The minimum direct gaps of crystals of two elements

The table lists the minimum direct gaps of 11 crystals of two elements. The values were calculated with AM05 in Elk. The crystal structures had been relaxed with PBEsol before these calculations. Unlike the other values, the mean atomic mass follows directly from the formula.

```
crystal     structure  minimum direct gap (eV)  mean atomic mass (u)
SnO2            Fd-3m                     1.64                 50.24
HgSe           P3_121                     0.64                139.78
SnO2         P4_2/nmc                     1.05                 50.24
SiC              P3m1                     2.76                 20.05
SiGe             Pmma                     0.55                 50.36
TiO2         fluorite                     1.81                 26.62
GeO2           rutile                     1.51                 34.88
Si5Ge3          P-43m                     0.44                 44.79
SiC            P6_3mc                     3.03                 20.05
TiO2         P4_2/nmc                     2.45                 26.62
K2O      antifluorite                     2.56                 31.40
```

Most crystals with a higher mean atomic mass show a smaller minimum direct gap. The tendency does not hold for HgSe and Si5Ge3. The mean atomic mass of HgSe is higher: 139.78 u against 44.79 u. But its minimum direct gap is larger: 0.64 eV against 0.44 eV. The table holds 3 crystals that contain germanium. The mean minimum direct gap is 0.83 eV for these and 1.99 eV for the rest. The minimum direct gap ranges from 0.44 eV for Si5Ge3 to 3.03 eV for SiC (P6_3mc).